**Computed values of band gaps: crystals that contain gallium**

Calculations with SCAN in GPAW gave the band gaps shown here for 14 crystals that contain gallium. The calculations used structures previously relaxed with PBE. Mean atomic mass: obtained from the formula, not computed.

| crystal | structure | band gap (eV) | mean atomic mass (u) |
|---|---|---|---|
| AlGaIn2Sb4 | P-42m | 0.0 | 102 |
| GaIn2As3 | P3m1 | 0.0 | 87 |
| Ta6GaGe | Pm-3 | 0.0 | 154 |
| Al3GaFeNi3 | P4mm | 0.0 | 48 |
| BaSrGa8 | C2/m | 0.0 | 78 |
| GaCuSe2 | I-42d | 0.3 | 73 |
| GaInAsP | Pm | 0.4 | 73 |
| Al3GaSb4 | P-43m | 0.5 | 80 |
| Ga10SbAsP8 | Pm | 0.6 | 57 |
| GaAlAs2 | P-4m2 | 1.2 | 62 |
| GaAlAs2 | C2 | 1.2 | 62 |
| GaP | zinc blende | 1.9 | 50 |
| Al2GaN3 | Cmcm | 2.8 | 28 |
| Al2GaInO6 | R3 | 3.5 | 33 |

A higher mean atomic mass mostly goes with a smaller band gap in this set. An exception is Al3GaSb4: its mean atomic mass is higher than that of Al3GaFeNi3 (80 u against 48 u), but its band gap is larger (0.5 eV against 0.0 eV).

Not all of the crystals listed are necessarily obtainable, and calculations of this kind cannot decide this. Some exist only on paper.